Calculated Fermi velocity, degree of spin polarisation near the Fermi level and net spin moment per atom for crystals of the CsCl type

The table lists the Fermi velocity, degree of spin polarisation near the Fermi level and net spin moment per atom of 12 crystals of the CsCl type, calculated with LDA (VWN) in FLEUR MaX-R8.1. Structure relaxation was done separately, with PBEsol, before these runs. No calculation is needed for the mean atomic mass, since the formula determines it.

```
crystal	mean Fermi velocity (×10⁵ m/s)	degree of spin polarisation (%)	mean atomic mass (u)	net moment per atom (μB)
MnAu	5.487	54.1	125.95	1.97
BeCo	3.546	45.6	33.97	0.18
AlFe	3.217	65.2	41.41	0.33
FePt	2.974	82.3	125.46	1.69
MnZn	2.773	63.2	60.16	1.37
MnAl	2.648	82.8	40.96	0.90
TiAg	2.520	1.0	77.87	0.42
TiCu	2.411	5.8	55.71	0.35
FeNi	2.304	83.3	57.27	1.67
CoNi	2.113	78.7	58.81	1.11
ErMg	0.600	85.1	95.78	1.13
DyMg	0.433	85.8	93.40	2.39
```

The mean atomic mass and the net spin moment per atom tend to rise together: a higher mean atomic mass usually comes with a larger net spin moment per atom. TiAg and FeNi go against this tendency. TiAg has the higher mean atomic mass (77.87 u against 57.27 u), yet its net spin moment per atom is smaller: 0.42 μB against 1.67 μB. Of all entries, DyMg has the largest net spin moment per atom (2.39 μB) and BeCo the smallest net spin moment per atom (0.18 μB).